**Surface energy, work function and mean nearest-neighbour distance of films with (111) faces**

The rows hold 10 films with (111) faces. Their surface energy, work function and mean nearest-neighbour distance are calculated values, obtained with LDA in Quantum ESPRESSO 7.5.

| crystal | crystal structure | film | surface energy (J/m²) | work function (eV) | mean nearest-neighbour distance (Å) |
|---|---|---|---|---|---|
| Au(111) | fcc | 7.0 Å | 1.19 | 5.647 | 2.859 |
| ZnPt3(111) | Cu3Au type | 8.9 Å | 1.88 | 5.543 | 2.683 |
| Ni(111) | fcc | 5.9 Å | 2.54 | 5.494 | 2.399 |
| FeNi3(111) | Cu3Au type | 4.0 Å | 2.56 | 5.413 | 2.358 |
| Ag3Hg(111) | Cu3Au type | 9.4 Å | 0.99 | 4.977 | 2.857 |
| Al2Ru(111) | antifluorite | 13.3 Å | 1.52 | 4.711 | 2.449 |
| YSn3(111) | Cu3Au type | 8.0 Å | 0.56 | 4.151 | 3.159 |
| Al(111) | fcc | 7.0 Å | 0.94 | 4.049 | 2.802 |
| In(111) | fcc | 10.7 Å | 0.44 | 4.028 | 3.185 |
| Nb(111) | bcc | 6.6 Å | 2.75 | 3.878 | 2.638 |

- Surface energy and mean nearest-neighbour distance run in opposite directions, as a rule. A higher surface energy mostly comes with a smaller mean nearest-neighbour distance.
- One exception is Au(111). Its surface energy is higher than that of Al(111), 1.19 J/m² against 0.94 J/m². Yet its mean nearest-neighbour distance is larger, 2.859 Å against 2.802 Å.
- A further exception: Nb(111) has a higher surface energy than Ni(111) (2.75 J/m² vs. 2.54 J/m²), but its mean nearest-neighbour distance is larger (2.638 Å vs. 2.399 Å).
- The mean nearest-neighbour distance ranges from 2.358 Å for FeNi3(111) to 3.185 Å for In(111).